The following table gives the band gap and formation energy of 9 crystals of space group Cm, as calculated with PBEsol in GPAW. The column for the mean atomic mass was determined by the formula of each compound, not by the calculations.

```
crystal       mean atomic mass (u)  band gap (eV)  formation energy (eV/atom)
Lu2NbAlO7                    52.89            4.1                      -3.198
MgMnTeSe                     71.45            0.0                      -0.518
ZrHf2Pb3O9                   80.92            3.0                      -2.558
Sc3SbTe3Se3                  87.63            0.6                      -1.098
Al3In2As2P3                  55.34            1.0                      -0.385
In4CoAg6Au                  113.53            0.0                       0.004
Si3GeSn6                     86.91            0.0                       0.099
ScAl3N4                      22.74            3.6                      -1.452
Cs2Cu2Br3Cl3                 73.90            0.0                      -1.111
```

Crystals with a higher formation energy generally had a smaller band gap. A comparison of Al3In2As2P3 and Cs2Cu2Br3Cl3 gave a contrary result: Al3In2As2P3 had a higher formation energy (-0.385 eV/atom, against -1.111 eV/atom for Cs2Cu2Br3Cl3), but its band gap was larger (1.0 eV, against 0.0 eV). For the rest of the table the mean band gap was 0.6 eV, whereas for the 3 crystals that contain aluminium it was 2.9 eV.